Chlorine-doped crystals that contain oxygen and their calculated substitution energy and distance to the site's neighbours

The substitution energy and distance to the site's neighbours of the 14 chlorine-doped crystals that contain oxygen in the following table are calculated values, obtained with SevenNet-l3i5 as implemented in SevenNet.

```
crystal   crystal structure                      defect  substitution energy (eV)  mean distance to neighbours (Å)
IrO2               P4_2/mnm  Cl-doped, cell of 24 atoms                       2.2                            2.185
La2O3                 P-3m1  Cl-doped, cell of 30 atoms                       3.5                            2.756
Si2N2O               Cmc2_1  Cl-doped, cell of 30 atoms                       4.2                            2.154
InAgO2                 R-3m  Cl-doped, cell of 28 atoms                       1.5                            2.555
HfGeO4               I4_1/a  Cl-doped, cell of 24 atoms                       4.2                            2.359
Na2Zn2O3           P4_32_12  Cl-doped, cell of 28 atoms                       1.2                            2.405
Ge2N2O               Cmc2_1  Cl-doped, cell of 30 atoms                       2.5                            2.347
Al2O3                  R-3c  Cl-doped, cell of 40 atoms                       6.7                            2.211
YScO3                   R32  Cl-doped, cell of 30 atoms                       3.4                            2.682
SiGeO4                   C2  Cl-doped, cell of 36 atoms                       3.7                            2.186
Cu2O                  Pn-3m  Cl-doped, cell of 24 atoms                       1.4                            2.184
Mg5ZnO6                C2/m  Cl-doped, cell of 24 atoms                       5.2                            2.347
MgO               rock salt  Cl-doped, cell of 54 atoms                       5.6                            2.342
K2TaSbO6              Fm-3m  Cl-doped, cell of 40 atoms                       3.9                            2.313
```

Among the entries, Cl-doped La2O3 has the largest distance to the site's neighbours at 2.756 Å, while Cl-doped Si2N2O has the smallest, at 2.154 Å. No evident connection between the distance to the site's neighbours and the substitution energy emerges from these data. Cl-doped Ge2N2O and Cl-doped MgO have nearly the same distance to the site's neighbours, 2.347 Å and 2.342 Å, but clearly different values of the substitution energy, 2.5 eV and 5.6 eV. Only neutral defects are treated, and the energies assume that atoms are exchanged with the pure elements.